Calculated defect formation energy and maximum shift of a host atom are given for 16 hydrogen interstitials. The calculations used MACE-MPA-0+D3(BJ) and were run in MACE.

```
crystal     crystal structure                                                                     defect  defect formation energy (eV)  max. shift of a host atom (Å)
CdH2O2                  P-3m1   H interstitial, +1% biaxial strain in the (0001) plane, cell of 46 atoms                        -0.265                          0.861
Ga2AsP                  P-4m2    H interstitial, +1% biaxial strain in the (001) plane, cell of 33 atoms                         0.895                          0.650
Al5InSb6                 C222                                           H interstitial, cell of 25 atoms                         0.828                          0.621
Ga3InB2P6                P3m1                                           H interstitial, cell of 37 atoms                        -0.260                          0.601
MgZnCd4Se6                 Pm                                           H interstitial, cell of 25 atoms                         1.237                          0.530
Al2O3                     R-3                                           H interstitial, cell of 71 atoms                         0.542                          0.310
BaTiO3                   Amm2                                           H interstitial, cell of 31 atoms                         0.289                          0.295
SiGeSn2O8                Cmmm                                           H interstitial, cell of 25 atoms                         0.132                          0.277
TeO2                 P4_12_12                                           H interstitial, cell of 25 atoms                        -0.334                          0.262
TaAlO4                   Pbcn                                           H interstitial, cell of 49 atoms                        -1.225                          0.208
Si3N4                    P31c                                           H interstitial, cell of 29 atoms                         0.461                          0.194
HfS2                CdI2 type                                           H interstitial, cell of 28 atoms                         0.261                          0.119
La2SO2                  P-3m1                                           H interstitial, cell of 31 atoms                         0.115                          0.117
GaSe                    P-6m2                                           H interstitial, cell of 33 atoms                         0.917                          0.095
CaF2                   I4/mmm  H interstitial, +1.5% biaxial strain in the (001) plane, cell of 25 atoms                         2.156                          0.067
MgNb2S4                  Pnnm                                           H interstitial, cell of 29 atoms                        -0.309                          0.039
```

At the upper end of the maximum shift of a host atom range is the H interstitial in CdH2O2 with 0.861 Å. At the lower end is the H interstitial in MgNb2S4 with 0.039 Å. No clear dependence of the maximum shift of a host atom on the defect formation energy can be read from the table. The defects carry no charge, and the atoms added or removed are exchanged with the pure elements.